This report covers 17 crystals that contain nitrogen. Their volume per atom and density were obtained from MACE-MPA-0 calculations carried out in MACE and are given in the following table. The mean atomic mass is given by the composition and is therefore independent of the calculations reported here.

```
crystal    structure  volume per atom (Å³)  density (g/cm³)  mean atomic mass (u)
ZrHf3N2           Cc                15.592            11.62                 109.1
TaN        NiAs type                10.856            14.91                  97.5
W2MoN3           R32                 9.847            14.21                  84.3
WMoN2          P-3m1                 9.955            12.84                  77.0
Ta2CrCN2        Imm2                10.093            12.45                  75.7
In3P2N            Pm                22.379             5.20                  70.1
Hf4VCr2N7       C2/m                10.543            10.88                  69.1
Zr2HfTiN4       Pmm2                11.506             8.39                  58.1
CdGeN2           R3m                14.097             6.27                  53.3
Nb4CN3          Pmm2                11.082             7.97                  53.2
YGa2InN4       I-4m2                12.147             6.82                  49.9
Ga3InN4        P-6m2                12.473             6.32                  47.5
ScAlIn2N4       C2/m                11.518             6.44                  44.7
SiGe4SnN8         Pm                13.028             5.00                  39.2
YAl2GaN4        P3m1                12.687             4.39                  33.6
Mg2SiSnN4      I-42m                12.429             4.20                  31.4
ScN         P6_3/mmc                13.384             3.66                  29.5
```

In general, the larger the volume per atom, the lower the density, with some exceptions. ZrHf3N2 and Mg2SiSnN4 form an exception: the larger volume per atom belongs to ZrHf3N2 (15.592 Å³, compared with 12.429 Å³), whereas its density (11.62 g/cm³) is higher than that of Mg2SiSnN4 (4.20 g/cm³). Although ZrHf3N2 has the larger volume per atom, it is the denser of the two because its atoms are heavier on average, at 109.1 u against 31.4 u for Mg2SiSnN4. Likewise, In3P2N has a larger volume per atom than ScN (22.379 Å³ and 13.384 Å³, respectively), while the density of In3P2N, 5.20 g/cm³, is higher than the value of 3.66 g/cm³ found for ScN. The higher density of In3P2N relative to ScN, despite its larger volume per atom, is explained by its mean atomic mass of 70.1 u, compared with 29.5 u for ScN. Of the crystals in the table, In3P2N has the largest volume per atom, at 22.379 Å³, and W2MoN3 the smallest, at 9.847 Å³.